## Extinction coefficient at 589 nm and mean nearest-neighbour distance across a set of crystals that contain tin

For 11 crystals that contain tin, we collect here the extinction coefficient at 589 nm and mean nearest-neighbour distance as calculated with rev-vdW-DF2 using VASP 6.6.1.

| crystal | extinction coefficient at 589 nm | mean nearest-neighbour distance (Å) |
|---|---|---|
| Ge3SnO6 (R3) | 0.00 | 1.958 |
| GeSn3O6 (R3) | 0.00 | 2.053 |
| GeSnO3 (R-3) | 0.00 | 2.023 |
| Sn2O3 (R-3) | 0.00 | 2.105 |
| SnPb5O8 (P-1) | 0.00 | 2.153 |
| SnS2 (P6_3mc) | 0.52 | 2.594 |
| Mg2ZnSn3O6 (Pm) | 0.55 | 2.046 |
| SnS2 (P6_3/mmc) | 1.27 | 2.639 |
| TiSn3Se7S (Pm) | 1.54 | 2.638 |
| SnSe (Pnma) | 2.62 | 2.777 |
| SnS (Cmcm) | 2.74 | 2.604 |

The mean nearest-neighbour distance and the extinction coefficient at 589 nm tend to rise together, with a larger mean nearest-neighbour distance generally accompanied by a higher extinction coefficient at 589 nm. Not every crystal follows this pattern. Compare SnPb5O8 and Mg2ZnSn3O6, whose mean nearest-neighbour distance values are 2.153 Å and 2.046 Å, respectively. Although the mean nearest-neighbour distance of SnPb5O8 is larger, its extinction coefficient at 589 nm (0.00) is lower than that of Mg2ZnSn3O6 (0.55). SnS2 (P6_3mc) and SnS have nearly the same mean nearest-neighbour distance (2.594 Å and 2.604 Å), yet their extinction coefficient at 589 nm values differ clearly, at 0.52 and 2.74. Taken as a group, the 6 crystals that contain oxygen show a mean extinction coefficient at 589 nm of 0.09. For the remaining crystals the mean is 1.74.